The band gap, effective hole mass and formation energy given here for 10 crystals of three elements are results of PBEsol calculations carried out with CP2K 2026.2.

\begin{tabular}{lrrrr}
\hline
crystal & structure & band gap (eV) & hole mass (mₑ) & formation energy (eV/atom) \\
\hline
YTaO4 & P-4m2 & 2.362 & 1.30 & -3.18 \\
ScIn3O6 & Cm & 1.488 & 2.25 & -2.01 \\
Li3ICl2 & I4/mmm & 4.410 & 0.60 & -1.68 \\
BaLi2I4 & P-42m & 3.346 & 2.30 & -1.54 \\
Rb2FeO4 & Cmcm & 0.980 & 2.23 & -1.47 \\
InAlN2 & C2 & 0.971 & 0.32 & -0.56 \\
Si2GeS6 & C222 & 1.158 & 0.98 & -0.31 \\
ZrSi7C8 & P3m1 & 0.887 & 0.98 & -0.17 \\
ZnSiSb2 & I-42d & 0.417 & 0.07 & 0.08 \\
LuIn3C3 & P6\_3/mmc & 0.336 & 0.13 & 0.53 \\
\hline
\end{tabular}

A tendency is seen for the effective hole mass to be smaller in crystals whose formation energy is higher. An exception is BaLi2I4: its formation energy is higher than that of YTaO4 (−1.54 eV/atom against −3.18 eV/atom), yet its effective hole mass is larger (2.30 mₑ against 1.30 mₑ).